Calculated minimum direct gaps for crystals that contain gallium

This entry holds the minimum direct gaps of 7 crystals that contain gallium, as calculated with B3LYP in PySCF. Before these calculations, all structures were relaxed with r2SCAN. The mean atomic mass column comes from the formulas, not from the calculations.

| crystal | structure | mean atomic mass (u) | minimum direct gap (eV) |
|---|---|---|---|
| GaN | zinc blende | 41.9 | 3.252 |
| AlGa3Sb4 | Amm2 | 90.4 | 1.174 |
| GaAs | zinc blende | 72.3 | 1.462 |
| AlGa2BAs4 | Cm | 59.6 | 1.913 |
| GaSb | zinc blende | 95.7 | 0.891 |
| AlGa2BP4 | Cm | 37.6 | 2.577 |
| GaP | zinc blende | 50.3 | 2.984 |

Crystals with a larger minimum direct gap tend to have a lower mean atomic mass, though not in every case. Compare GaN and AlGa2BP4: minimum direct gap 3.252 eV and 2.577 eV, mean atomic mass 41.9 u and 37.6 u. Here the crystal with the larger minimum direct gap has the higher mean atomic mass, against the trend. The series GaN 3.252 eV, GaP 2.984 eV, GaAs 1.462 eV, GaSb 0.891 eV shows the minimum direct gap decreasing with each step down the group.